Below you find the elastic constant C13, shear modulus, Debye temperature and volume per atom of 10 crystals of space group P4/mmm. None of these values were measured. They were calculated with PBEsol in the unnamed plane-wave code.

```
crystal	C13 (GPa)	shear modulus (GPa)	elastic Debye temperature (K)	volume per atom (Å³)
NiW	223	112.5	379.83	12.95
Ta2AlRu3	200	89.5	357.91	14.74
ZrRuN2	139	84.0	477.80	10.76
Sc2AlN3	126	170.7	954.97	10.34
HfTiN2	119	179.5	636.72	10.48
Ba2TaAlO6	106	114.4	549.41	12.69
YGaN2	105	106.0	587.78	12.44
Ba2HfTiO6	95	110.5	537.23	13.48
YBi2ClO4	32	39.8	297.19	16.32
HfSF2	14	47.2	372.17	20.53
```

The Debye temperature and the volume per atom tend to move in opposite directions. Where the Debye temperature is higher, the volume per atom is usually smaller. A few crystals may not follow this. Be careful with this trend. For Ba2TaAlO6, the Debye temperature is 549.41 K and the volume per atom is 12.69 Å³. For ZrRuN2, the Debye temperature is 477.80 K and the volume per atom is 10.76 Å³. Here the higher Debye temperature comes with a volume per atom that is larger. The table contains 4 crystals that contain nitrogen. For these, the mean volume per atom comes to 11.00 Å³. For all others it comes to 15.12 Å³. Which crystal has the largest volume per atom? The answer is HfSF2, with 20.53 Å³. The smallest volume per atom is found for Sc2AlN3, with 10.34 Å³.